The table lists the density of states near the Fermi level and mean nearest-neighbour distance of 8 crystals that contain tantalum, calculated with LDA in SIESTA 5.4.2. Unlike the other quantities, the mean atomic mass is obtained from the formula rather than from the calculations.

```
crystal    structure  mean atomic mass (u)  DOS within 0.2 eV of the Fermi level (states/eV per atom)  mean nearest-neighbour distance (Å)
TaWCN           P3m1                  97.7                                                      0.100                                2.175
Ta2PdS6         C2/m                  73.4                                                      0.145                                2.384
TaWSi2Ge2       P4mm                  94.4                                                      0.238                                2.651
Ta2N           P-31m                 125.3                                                      0.341                                2.123
TaW6            C2/m                 183.4                                                      0.369                                2.708
ZrTa3Si4        Pmm2                  93.3                                                      0.429                                2.597
TiTaW5Mo         R3m                 155.5                                                      0.531                                2.694
Ta3W           Fm-3m                 181.7                                                      0.971                                2.786
```

In most cases, the mean nearest-neighbour distance is larger where the density of states near the Fermi level is higher. The tendency does not hold for Ta2N relative to Ta2PdS6: with 0.341 states/eV per atom against 0.145 states/eV per atom, Ta2N has the higher density of states near the Fermi level, but its mean nearest-neighbour distance of 2.123 Å is smaller than that of Ta2PdS6, 2.384 Å. These calculations do not settle whether all the crystals considered can be made, and several exist only on paper.